Calculated distance to the site's neighbours and change in volume per atom of antimony-doped crystals that contain nitrogen

Each row is one of 11 antimony-doped crystals that contain nitrogen. The columns give the distance to the site's neighbours and change in volume per atom. These were calculated in MACE with MACE-MPA-0.

```
crystal       crystal structure                                                                defect  mean distance to neighbours (Å)  change in volume (%)
MgGeN2                     P3m1  Sb-doped, −0.5% biaxial strain in the (0001) plane, cell of 36 atoms                            1.940                 1.089
Ge2SiN4                  P2_1/m                                            Sb-doped, cell of 28 atoms                            1.974                 3.595
SiN2                       Pa-3                                            Sb-doped, cell of 24 atoms                            2.074                 5.830
MgCN2                  P6_3/mmc                                            Sb-doped, cell of 72 atoms                            2.364                −0.468
Sn3N4                     Fd-3m                                            Sb-doped, cell of 28 atoms                            2.063                 1.262
Si3Ge3N8                     C2                                            Sb-doped, cell of 28 atoms                            2.025                 3.359
Al3Ga4BAs4N4               P3m1                                            Sb-doped, cell of 32 atoms                            2.557                 1.738
TaNbCN                      R3m                                            Sb-doped, cell of 28 atoms                            2.407                 2.175
HfN                   rock salt                                            Sb-doped, cell of 54 atoms                            2.343                 1.195
GaIn5As3N3                 P31m                                            Sb-doped, cell of 36 atoms                            2.743                 1.361
MgSiN2                     P3m1                                            Sb-doped, cell of 36 atoms                            1.966                 4.962
```

The change in volume per atom ranges from −0.468 % for Sb-doped MgCN2 to 5.830 % for Sb-doped SiN2. The distance to the site's neighbours varies without a clear pattern as the change in volume per atom changes. The 4 crystals that contain silicon have a mean change in volume per atom of 4.436 %. The others have a mean of 1.193 %.